# Calculated volume per atom, band gap and effective hole mass across crystals that contain aluminium

The table below lists the volume per atom, band gap and effective hole mass of 7 crystals that contain aluminium, all calculated with r2SCAN+D3(BJ) in the unnamed plane-wave code.

| crystal | structure | volume per atom (Å³) | band gap (eV) | hole mass (mₑ) |
|---|---|---|---|---|
| AlCl3 | C2/m | 22.175 | 5.839 | 1.5 |
| AlGa2In3P6 | P31m | 22.677 | 1.484 | 0.3 |
| Al2GaInN4 | P-42m | 11.716 | 2.423 | 0.5 |
| Sc3AlN4 | Pm | 12.440 | 1.330 | 0.4 |
| Al4AsP3 | Cm | 20.841 | 1.785 | 0.3 |
| LaAl2BiO6 | P4/nbm | 10.701 | 3.487 | 1.0 |
| Al3Ga5Se8 | P3m1 | 24.640 | 1.376 | 0.4 |

- On average, the effective hole mass is 0.4 mₑ for the 3 crystals that contain gallium, and 0.8 mₑ for the others.
- There is a general tendency for the effective hole mass to be larger in crystals whose band gap is larger.
- Exceptions exist. Take AlGa2In3P6: its band gap, 1.484 eV, is larger than that of Sc3AlN4, 1.330 eV. Yet its effective hole mass, 0.3 mₑ, is smaller than that of Sc3AlN4, 0.4 mₑ.
- Likewise, the band gap of Al4AsP3 (1.785 eV) is larger than that of Al3Ga5Se8 (1.376 eV), yet the effective hole mass of Al4AsP3 is smaller, at 0.3 mₑ against 0.4 mₑ.